For 7 crystals of space group P3m1, the table gives the formation energy and effective electron mass. The values come from calculations with MS2, carried out in VASP.

```
crystal	formation energy (eV/atom)	electron mass (mₑ)
Si3SnO8	-2.45	0.8
MgGeN2	-0.44	0.1
Mg2HgPbSe4	-0.76	0.1
YAlO3	-3.19	0.4
SiSn3O8	-1.68	0.4
Cd4Te2SeS	-0.46	0.1
Al2BSb2As	-0.02	0.2
```

Of all crystals in the table, Al2BSb2As has the highest formation energy, at -0.02 eV/atom. The lowest formation energy belongs to YAlO3, at -3.19 eV/atom. On the whole, the crystals with the higher formation energy are those with the smaller effective electron mass.

Al2BSb2As and Mg2HgPbSe4 form an exception. The formation energy of Al2BSb2As (-0.02 eV/atom) is higher than that of Mg2HgPbSe4 (-0.76 eV/atom). Even so, the effective electron mass of Al2BSb2As (0.2 mₑ) is larger than that of Mg2HgPbSe4 (0.1 mₑ). The 3 crystals that contain oxygen have a mean formation energy of -2.44 eV/atom. The others average -0.42 eV/atom.